## Calculated basal-plane product of resistivity and mean free path, basal-plane Drude plasma energy and mean nearest-neighbour distance of crystals that contain germanium

This table covers 6 crystals that contain germanium. For each of them it gives the basal-plane product of resistivity and mean free path, basal-plane Drude plasma energy and mean nearest-neighbour distance. The values come from PBEsol calculations run in the unnamed plane-wave code.

<table>
<tr><th>crystal</th><th>structure</th><th>basal-plane product of resistivity and mean free path (×10⁻¹⁶ Ω m²)</th><th>basal-plane Drude plasma energy (eV)</th><th>mean nearest-neighbour distance (Å)</th></tr>
<tr><td>TiMoGe2</td><td>P4mm</td><td>8.992</td><td>5.856</td><td>2.6586</td></tr>
<tr><td>CoNiGe2</td><td>P4/mmm</td><td>9.133</td><td>5.686</td><td>2.5059</td></tr>
<tr><td>TaRuGe</td><td>P-6m2</td><td>13.762</td><td>5.063</td><td>2.5841</td></tr>
<tr><td>TaWGe4</td><td>P4/mmm</td><td>15.240</td><td>4.573</td><td>2.7106</td></tr>
<tr><td>Zr2Ti2SiGe</td><td>P4mm</td><td>15.483</td><td>3.624</td><td>2.6098</td></tr>
<tr><td>HfVGe2</td><td>P4/mmm</td><td>15.757</td><td>3.141</td><td>2.5907</td></tr>
</table>

The largest mean nearest-neighbour distance in the table belongs to TaWGe4, with 2.7106 Å. The smallest belongs to CoNiGe2, with 2.5059 Å. In this table, the mean nearest-neighbour distance does not follow the basal-plane Drude plasma energy in any clear way.